# Crystals of space group P2_1/c: calculated minimum direct gap and volume per atom

The table lists the minimum direct gap and volume per atom of 12 crystals of space group P2_1/c, as calculated with PBE+D3(BJ) in VASP 6.6.1.

| crystal | minimum direct gap (eV) | volume per atom (Å³) |
|---|---|---|
| Te3Cl2 | 1.3 | 29.994 |
| ScH3O3 | 5.1 | 9.009 |
| CuTe2Br | 0.7 | 27.553 |
| ZrSe2 | 0.6 | 22.495 |
| SiSe2 | 2.2 | 25.724 |
| ZrS2 | 1.0 | 19.719 |
| AgSb2 | 0.6 | 28.897 |
| GaH3O3 | 4.1 | 7.872 |
| Se3Cl2 | 1.6 | 25.812 |
| K2GeBr6 | 0.9 | 30.501 |
| AlH3O3 | 5.6 | 7.195 |
| VOF3 | 3.3 | 13.921 |

Averaged over the 3 crystals that contain hydrogen, the minimum direct gap is 4.9 eV. For the remaining crystals the mean is 1.4 eV. The table shows a tendency for the volume per atom to be smaller in crystals whose minimum direct gap is larger. An exception is found in Te3Cl2 and ZrSe2: although the minimum direct gap of Te3Cl2 is larger (1.3 eV against 0.6 eV), its volume per atom is larger than that of ZrSe2 (29.994 Å³ against 22.495 Å³).